Properties of point defects in crystals that contain tungsten: distance to the site's neighbours and density of states near the Fermi level

For each of 11 point defects in crystals that contain tungsten, the table records the distance to the site's neighbours and density of states near the Fermi level as calculated with r2SCAN in VASP 6.6.1.

| crystal | crystal structure | defect | mean distance to neighbours (Å) | DOS within 0.4 eV of the Fermi level (states/eV per atom) |
|---|---|---|---|---|
| W2B | I4/mcm | Bi-doped, cell of 24 atoms | 2.864 | 0.477 |
| HfW2 | cubic Laves | Sc-doped, cell of 24 atoms | 3.185 | 0.459 |
| NbAl10W | P312 | 10% Cd | 2.876 | 0.434 |
| W | bcc | 3.12% Nb | 2.765 | 0.394 |
| Ta2W3CN4 | P-6m2 | 8.33% O | 2.360 | 0.333 |
| HfWC | P3m1 | N-doped, cell of 27 atoms | 2.199 | 0.319 |
| RbWN2F | P4/mmm | 25% C | 2.085 | 0.294 |
| Co2Ni2WSi7 | R3m | 14.3% Ga | 2.610 | 0.240 |
| WMoAs2P2 | Cm | 8.33% Te | 2.636 | 0.218 |
| TaW3Si8 | P4/mmm | Nb-doped, cell of 24 atoms | 2.666 | 0.212 |
| ZrWN2 | P-6 | 11.1% Ti | 2.177 | 0.151 |

Of the crystals listed, Bi-doped W2B has the highest density of states near the Fermi level, at 0.477 states/eV per atom, and ZrWN2 with 11.1% Ti the lowest, at 0.151 states/eV per atom. Crystals with a higher density of states near the Fermi level tend to have a larger distance to the site's neighbours as well, although the relation is not strict. The tendency does not hold for N-doped HfWC and Nb-doped TaW3Si8. With a density of states near the Fermi level of 0.319 states/eV per atom, N-doped HfWC exceeds Nb-doped TaW3Si8 (0.212 states/eV per atom), while its distance to the site's neighbours of 2.199 Å is smaller than the 2.666 Å of Nb-doped TaW3Si8.